### Substitution energy, maximum gap near the Fermi level and distance to the site's neighbours for a set of silver-doped crystals

We consider 10 silver-doped crystals. Their substitution energy, maximum gap near the Fermi level and distance to the site's neighbours, given in the table, are results of PBE calculations carried out in VASP.

```
crystal     crystal structure                      defect  substitution energy (eV)  max. gap near the Fermi level (eV)  mean distance to neighbours (Å)
ZnCdSeS                   R3m  Ag-doped, cell of 28 atoms                     1.646                                0.74                            2.611
Mg4ZnO5                  R-3m  Ag-doped, cell of 40 atoms                     6.393                                1.60                            2.268
SrLi4S2Br2             P4/mmm  Ag-doped, cell of 36 atoms                     1.647                                2.65                            2.371
ZnHgC2O6                  R-3  Ag-doped, cell of 40 atoms                     0.704                                1.58                            2.397
ZnTe              zinc blende  Ag-doped, cell of 32 atoms                     1.171                                0.98                            2.756
Mg2Zn5O7                  R3m  Ag-doped, cell of 42 atoms                     3.746                                0.87                            2.239
Mg2ZnS3                  Immm  Ag-doped, cell of 30 atoms                     1.572                                1.11                            2.677
CdZnS2                  P-4m2  Ag-doped, cell of 32 atoms                     1.875                                1.21                            2.516
ZnCdTe2                   R3m  Ag-doped, cell of 28 atoms                     1.090                                0.70                            2.804
Cd2SeSO8                   Pm  Ag-doped, cell of 24 atoms                     2.892                                1.57                            2.401
```

In most cases, the crystals whose substitution energy is higher are those whose distance to the site's neighbours is smaller. One exception is Ag-doped ZnCdSeS. Its substitution energy of 1.646 eV exceeds the 0.704 eV of Ag-doped ZnHgC2O6, while its distance to the site's neighbours, at 2.611 Å, is larger than that of Ag-doped ZnHgC2O6, at 2.397 Å. Among these crystals, Ag-doped ZnCdTe2 has the largest distance to the site's neighbours and Ag-doped Mg2Zn5O7 the smallest. Averaged over the 4 crystals that contain oxygen, the distance to the site's neighbours is 2.326 Å. For the remaining crystals the mean is 2.623 Å. The defects are taken to be neutral, and their energies refer to atoms exchanged with the pure elements.